Below are 17 crystals of space group P3 that contain oxygen. Their band gaps come from calculations with r2SCAN, run in GPAW. The mean atomic mass is not a calculated result. It follows directly from the formula of each crystal.

\begin{tabular}{lrr}
\hline
crystal & band gap (eV) & mean atomic mass (u) \\
\hline
Si3CO8 & 6.4 & 19 \\
TiSi3O8 & 4.8 & 22 \\
Si3GeO8 & 5.5 & 24 \\
ZrSi3O8 & 5.7 & 25 \\
ZrTiSi2O8 & 4.7 & 27 \\
ZrSi2GeO8 & 5.3 & 29 \\
HfSi2CO8 & 5.4 & 31 \\
Si2SbAs3O14 & 3.3 & 31 \\
Ba2SrSi6N2O12 & 5.3 & 33 \\
HfTiSi2O8 & 4.7 & 34 \\
Ti2GeSnO8 & 4.3 & 35 \\
Si2Sb3AsO14 & 2.7 & 36 \\
HfSi2GeO8 & 5.3 & 36 \\
WSi2GeO8 & 0.0 & 37 \\
Si2GePbO8 & 2.5 & 39 \\
KNaTeO3 & 3.9 & 40 \\
HfSi2PbO8 & 2.4 & 47 \\
\hline
\end{tabular}

Of all the crystals here, Si3CO8 has the largest band gap, with 6.4 eV. The smallest band gap is found for WSi2GeO8, with 0.0 eV. On the whole, a higher mean atomic mass goes with a smaller band gap in this table. A few crystals may not follow this. Not every pair fits. Compare HfSi2GeO8 (mean atomic mass 36 u, band gap 5.3 eV) with Si2SbAs3O14 (mean atomic mass 31 u, band gap 3.3 eV). The mean atomic mass is higher for HfSi2GeO8, and yet the band gap is larger.

We should keep one limit in mind. These calculations cannot tell us whether every crystal here can actually be made, and some exist only on paper.